Computed work function and surface energy of films with (001) faces

Calculations with PBE in the unnamed code yield the work function and surface energy for 19 films with (001) faces. These values make up the table.

| crystal | crystal structure | film | work function (eV) | surface energy (J/m²) |
|---|---|---|---|---|
| W(001) | bcc | 9.5 Å | 4.144 | 3.978 |
| TaW2(001) | Fmmm | 13.6 Å | 4.807 | 3.176 |
| Ta2C(001) | Fd-3m | 6.6 Å | 4.103 | 2.316 |
| AlCo(001) | P2_13 | 9.2 Å | 4.503 | 2.138 |
| FeNi2(001) | I4/mmm | 5.3 Å | 4.617 | 2.108 |
| HfC(001) | rock salt | 9.3 Å | 3.931 | 1.741 |
| Al2Co(001) | I4/mmm | 8.3 Å | 3.279 | 1.675 |
| TiC(001) | rock salt | 8.6 Å | 4.416 | 1.658 |
| NbC(001) | rock salt | 4.5 Å | 3.376 | 1.536 |
| CoIrSi2(001) | P2_1 | 9.2 Å | 4.642 | 1.480 |
| HfN(001) | rock salt | 13.6 Å | 2.306 | 1.420 |
| Ni2SiGe(001) | P2_1/m | 11.5 Å | 4.437 | 1.347 |
| RuS2(001) | Pnnm | 3.6 Å | 5.331 | 0.897 |
| SrSi2(001) | P4_132 | 9.8 Å | 3.575 | 0.835 |
| Pd2SiGe(001) | P2_1 | 21.4 Å | 4.492 | 0.747 |
| Ca2InN(001) | Cmcm | 7.5 Å | 3.123 | 0.595 |
| NaTl(001) | Fd-3m | 5.8 Å | 2.861 | 0.372 |
| Ta4InTe4Se4(001) | F-43m | 5.6 Å | 4.528 | 0.278 |
| S(001) | Cmmm | 10.3 Å | 5.976 | -0.049 |

The surface energy and the work function show no clear relation in this table.